The defect formation energy and density of states near the Fermi level of point defects in crystals that contain cobalt

The values in the table come from LDA calculations in Quantum ESPRESSO 7.5 and give the defect formation energy and density of states near the Fermi level of 9 point defects in crystals that contain cobalt.

```
crystal	crystal structure	defect	defect formation energy (eV)	DOS within 0.4 eV of the Fermi level (states/eV per atom)
MnFeCoSi	F-43m	Mn-on-Co antisite, cell of 32 atoms	0.06	1.0
AlCo2Pb2	P-3m1	Al interstitial, cell of 31 atoms	0.25	0.8
NbAlCo6	P4/mmm	Al-on-Nb antisite, cell of 32 atoms	0.43	1.4
CrCo2Si	Heusler	Co vacancy, cell of 31 atoms	0.73	0.9
Co3PdSi8	Cmmm	N interstitial, cell of 25 atoms	0.89	0.2
Sr2FeCoO6	Fm-3m	Co-on-Fe antisite, cell of 40 atoms	1.55	0.4
Co2NiSi6	P-3m1	Ni vacancy, cell of 35 atoms	2.68	0.3
Co3NiSi8	Pm-3m	Si-on-Co antisite, cell of 24 atoms	3.25	0.2
CoNi3Si8	Pmmm	B interstitial, cell of 25 atoms	3.79	0.3
```

The mean density of states near the Fermi level is 0.3 states/eV per atom among the 3 crystals that contain nickel and 0.8 states/eV per atom among the others. In most cases, a crystal with a higher density of states near the Fermi level has a lower defect formation energy. An exception is the Ni vacancy in Co2NiSi6: its density of states near the Fermi level of 0.3 states/eV per atom is higher than that of the N interstitial in Co3PdSi8 (0.2 states/eV per atom), while its defect formation energy of 2.68 eV is higher than that of the N interstitial in Co3PdSi8 (0.89 eV). All defects here carry no charge. Their energies assume exchange of atoms with the pure elements.